The workflow computed minimum direct gaps for 16 crystals that contain arsenic. It used WC as the method and Quantum ESPRESSO as the program. The results are collected in the following table. The calculations start from structures that had already been relaxed with PBE. Unlike the other values, the mean atomic mass requires no calculation. The formula determines it.

| crystal | structure | mean atomic mass (u) | minimum direct gap (eV) |
|---|---|---|---|
| CsTlAs2F12 | P-1 | 45 | 5.00 |
| Al5As4P | R3m | 47 | 1.75 |
| Ga2InAsP2 | I-4m2 | 65 | 0.39 |
| RbAsF6 | R-3 | 34 | 5.22 |
| AlB2AsP2 | P3m1 | 31 | 1.42 |
| Al2InAs3 | P3m1 | 66 | 0.55 |
| Al4Ga3As7 | R3m | 60 | 0.66 |
| B2SbAs | R3m | 55 | 1.23 |
| TaAsO4 | Cmcm | 53 | 1.78 |
| AsPO4 | Cmcm | 28 | 1.44 |
| Ga2BAsN4 | Pm | 35 | 1.61 |
| LiScAs2O7 | C2 | 29 | 3.55 |
| AlGa2AsP2 | P3m1 | 51 | 1.07 |
| RuAs2 | Pnnm | 84 | 0.76 |
| Al2SbAs | R3m | 63 | 0.27 |
| Al4As3P | Amm2 | 45 | 1.32 |

Crystals with a higher mean atomic mass mostly have a smaller minimum direct gap. CsTlAs2F12 and AsPO4 are an example of an exception. Although the mean atomic mass of CsTlAs2F12 is higher, at 45 u against 28 u, its minimum direct gap is larger, at 5.00 eV against 1.44 eV. The mean minimum direct gap is 1.01 eV for the 7 crystals that contain aluminium and 2.33 eV for all others.